# Volume per atom and band gap of crystals of space group Amm2 that contain oxygen

For 7 crystals of space group Amm2 that contain oxygen, we calculated the volume per atom and band gap. The calculations used PBE and were carried out in VASP. Computing a crystal's properties does not show that it can be made. Several of these crystals exist only on paper.

```
crystal      volume per atom (Å³)  band gap (eV)
MgZnO2                        9.9            1.7
CaMgTi4O8                    10.5            0.0
La3AlO6                      14.9            3.1
NbInPb2O6                    15.1            2.7
Zn2CdSnO4                    16.0            0.3
TaNbSbAsO10                  16.2            2.4
Rb3KNiHgO4                   24.0            1.3
```

The volume per atom spans a range from 9.9 Å³ for MgZnO2 to 24.0 Å³ for Rb3KNiHgO4. In this table, the volume per atom and the band gap show no clear relation. A similar volume per atom does not guarantee a similar band gap. Zn2CdSnO4 and TaNbSbAsO10 show this, with volume per atom values of 16.0 Å³ and 16.2 Å³ but band gap values of 0.3 eV and 2.4 eV.